### Computed volume per atom and density of selected crystals that contain boron

The table lists the volume per atom and density of 12 crystals that contain boron, calculated with PBE in the unnamed plane-wave code.

| crystal | volume per atom (Å³) | density (g/cm³) |
|---|---|---|
| BP2 (fluorite) | 12.27 | 3.3 |
| Na2B5 (P4/mmm) | 22.75 | 1.0 |
| PdB3 (P-6m2) | 8.75 | 6.6 |
| SiB5C (C2/m) | 8.86 | 2.5 |
| Zr7B (R-3) | 21.78 | 6.2 |
| B2O (P-3m1) | 10.86 | 1.9 |
| ZrB2 (Cmmm) | 14.64 | 4.3 |
| BN (NiAs type) | 5.44 | 3.8 |
| Si3B (Cu3Au type) | 12.26 | 3.2 |
| Ti2B (P6/mmm) | 14.18 | 4.2 |
| TiB4 (P6/mmm) | 8.06 | 3.8 |
| AlOsB (I4mm) | 11.60 | 10.9 |

The volume per atom and the density show no consistent connection here. Density in g/cm³ is 1.6605 times the mean atomic mass in u divided by the volume per atom in Å³. The volume per atom of PdB3 and of SiB5C is almost equal, 8.75 Å³ against 8.86 Å³. The density is not: 6.6 g/cm³ against 2.5 g/cm³.